## Linear thermal expansion coefficient at 300 K, elastic constant C11, elastic constant C33 and Poisson's ratio of crystals of space group P-6m2

Here we list linear thermal expansion coefficient at 300 K, elastic constant C11, elastic constant C33 and Poisson's ratio for 7 crystals of space group P-6m2. The calculations used PBEsol and were run in Quantum ESPRESSO 7.5.

```
crystal  linear thermal expansion at 300 K (×10⁻⁶/K)  C11 (GPa)  C33 (GPa)  Poisson's ratio
SiC                                                2      475.4        532            0.188
LaYO3                                              7      137.4        326            0.343
LaScO3                                             8      157.3        345            0.355
Al3Rh                                             14      171.3        237            0.366
BaAgAs                                            15      116.4         80            0.257
BaLiAs                                            18       77.8         81            0.231
Al3Ag                                             19      143.0        138            0.330
```

Sorting by linear thermal expansion coefficient at 300 K roughly reverses the order by elastic constant C33. Crystals with a larger linear thermal expansion coefficient at 300 K mostly have a lower elastic constant C33. The trend does not hold for Al3Ag and BaAgAs. Linear thermal expansion coefficient at 300 K: 19 ×10⁻⁶/K for Al3Ag, 15 ×10⁻⁶/K for BaAgAs. Elastic constant C33: 138 GPa for Al3Ag, 80 GPa for BaAgAs. So Al3Ag has the larger linear thermal expansion coefficient at 300 K, but its elastic constant C33 is higher. Al3Ag has the largest linear thermal expansion coefficient at 300 K in the table, 19 ×10⁻⁶/K. SiC has the smallest linear thermal expansion coefficient at 300 K, 2 ×10⁻⁶/K.